**Calculated band gaps of crystals that contain oxygen**

We report the band gaps of 7 crystals that contain oxygen, calculated at the r2SCAN level with Quantum ESPRESSO. Structural relaxation was carried out beforehand at the PBEsol level. The mean atomic mass is not a calculated quantity but follows directly from the chemical formula.

```
crystal,structure,band gap (eV),mean atomic mass (u)
SiO2,Ima2,6.336,20.0
ScNiO3,P4mm,0.000,30.3
Mn2NiO3,P-3m1,0.000,36.1
TiO2,P3_121,4.043,26.6
LiNbO2,P6_3/mmc,1.869,33.0
Y2ScAlO6,P-6m2,3.708,34.6
CaLi2SiO4,P3_121,5.481,18.3
```

A higher mean atomic mass is, for the most part, accompanied by a smaller band gap. Y2ScAlO6 and ScNiO3 run counter to this tendency. The mean atomic mass of Y2ScAlO6 (34.6 u) exceeds that of ScNiO3 (30.3 u), whereas the band gap of Y2ScAlO6 (3.708 eV) is larger than that of ScNiO3 (0.000 eV).